### Films that contain aluminium and their computed surface energy and mean nearest-neighbour distance

The table below lists 11 films that contain aluminium together with their surface energy and mean nearest-neighbour distance, all of which were calculated with MACE-MPA-0 in MACE 0.3.16.

```
crystal           crystal structure    film  surface energy (J/m²)  mean nearest-neighbour distance (Å)
ScAlO3(001)                    Pnma   9.9 Å                   1.59                                 1.93
AlCo(11-20)                    R-3m   6.7 Å                   1.85                                 2.41
Al2Ni3Cu3(11-20)               R-3m  10.2 Å                   1.69                                 2.44
Al2Co(001)                     P2/m   6.3 Å                   1.65                                 2.49
Al4InSbAs4(010)                Imm2   6.2 Å                   0.55                                 2.50
ZnAlPd(110)            half-Heusler   8.3 Å                   0.87                                 2.52
Al6Ni(11-20)                   R-3m   4.2 Å                   1.09                                 2.65
AlGaInSb3(11-20)               P3m1   4.4 Å                   0.37                                 2.68
AlAg(11-20)                 WC type   8.9 Å                   0.82                                 2.72
GaAlSb2(010)                     Cm   5.5 Å                   0.16                                 2.81
Ba3Al2Si2(010)                 Immm  10.0 Å                   0.58                                 2.87
```

If we order the crystals by mean nearest-neighbour distance, we see that those with a larger mean nearest-neighbour distance mostly have a lower surface energy, though not in every case. Al2Ni3Cu3(11-20) and ScAlO3(001) run against this tendency. Al2Ni3Cu3(11-20) has the larger mean nearest-neighbour distance (2.44 Å against 1.93 Å), while its surface energy of 1.69 J/m² is higher than the 1.59 J/m² of ScAlO3(001). Among the crystals in the table, 3 contain antimony. Their mean surface energy is 0.36 J/m², whereas the mean for the others is 1.27 J/m².